# A table of elastic constant C12, shear modulus and Poisson's ratio for crystals that contain silver

Here we compare 9 crystals that contain silver by their elastic constant C12, shear modulus and Poisson's ratio. Every value comes from an EAM calculation in LAMMPS 22 Jul 2025.

```
crystal,structure,C12 (GPa),shear modulus (GPa),Poisson's ratio
Ti2Co3Ag,R-3m,121.6,50.95,0.344
CoAg,P-3m1,120.9,47.11,0.350
Co2NiAg,P4mm,77.7,46.32,0.349
CoCu2Ag,P4/mmm,65.0,38.07,0.354
CuAg3,I4/mmm,108.5,35.79,0.362
Al2CuAg2,R3m,85.5,33.68,0.355
Ti2Cu2Ag,R3m,79.5,32.41,0.355
Al5Ag3,P4/mmm,89.9,28.69,0.371
Al7Ag,R-3m,66.7,27.17,0.354
```

Al5Ag3 has the highest Poisson's ratio in the table, 0.371, while Ti2Co3Ag has the lowest, 0.344. The table shows an opposing tendency: a higher Poisson's ratio usually goes with a lower shear modulus. Compare CuAg3 with Al7Ag. The Poisson's ratio is higher for CuAg3, 0.362 against 0.354, and still the shear modulus of CuAg3 is higher: 35.79 GPa against 27.17 GPa. Among the crystals, 4 contain cobalt. Their mean Poisson's ratio is 0.349, against 0.359 for all the others.